## Density of states near the Fermi level, maximum atomic spin moment and change in volume per atom of point defects in crystals that contain nitrogen

Here are 6 point defects in crystals that contain nitrogen, each with its density of states near the Fermi level, maximum atomic spin moment and change in volume per atom as calculated with PBEsol in Quantum ESPRESSO.

```
crystal    crystal structure                      defect  DOS within 0.4 eV of the Fermi level (states/eV per atom)  max. spin moment of an atom (μB)  change in volume (%)
Ti3CrN4               P4/mmm  Cl-doped, cell of 32 atoms                                                       0.41                             1.974                  4.17
ZrN                rock salt                     6.25% V                                                       0.34                             1.009                 -1.43
Nb3VC2N2                P3m1                      25% Cl                                                       0.60                             0.904                  6.22
ZrTiN2                  R-3m                       25% V                                                       0.39                             0.798                 -0.88
Nb5C2N3                P-6m2                      20% Ti                                                       0.48                             0.190                 -1.61
TiTa3W2N6               P3m1                     16.7% P                                                       0.39                             0.060                  6.23
```

Knowing the maximum atomic spin moment of a crystal in this table says little about its change in volume per atom. Cl-doped Ti3CrN4 has the largest maximum atomic spin moment in the table, at 1.974 μB. TiTa3W2N6 with 16.7% P has the smallest maximum atomic spin moment, at 0.060 μB.